Calculations with SevenNet-0+D3(BJ) in SevenNet gave the volume per atom and density shown below for 8 crystals that contain zinc. The mean atomic mass is not a calculated result. It follows from the chemical formula.

| crystal | structure | volume per atom (Å³) | density (g/cm³) | mean atomic mass (u) |
|---|---|---|---|---|
| Zn2Co3O8 | P6_3mc | 9.9 | 5.63 | 33.50 |
| ZnO | R3m | 12.1 | 5.56 | 40.69 |
| ZnSe | zinc blende | 22.7 | 5.27 | 72.18 |
| ZnSe | R3m | 22.8 | 5.27 | 72.18 |
| ZnSnSe2 | R3m | 26.9 | 5.27 | 85.51 |
| ZnTe | zinc blende | 28.2 | 5.68 | 96.49 |
| ZnHg2Se3 | C2 | 24.6 | 7.91 | 117.25 |
| ZnHg2Te2Se | I-4m2 | 31.0 | 7.16 | 133.46 |

Most crystals with a larger volume per atom also show a higher mean atomic mass. Compare ZnSnSe2 and ZnHg2Se3. The volume per atom is 26.9 Å³ for ZnSnSe2 and 24.6 Å³ for ZnHg2Se3, and the mean atomic mass is 85.51 u for ZnSnSe2 and 117.25 u for ZnHg2Se3. The crystal with the larger volume per atom thus has the lower mean atomic mass, against the tendency. The extremes of volume per atom are 31.0 Å³ for ZnHg2Te2Se and 9.9 Å³ for Zn2Co3O8. The 5 crystals that contain selenium have a mean volume per atom of 25.6 Å³. The others average 16.7 Å³.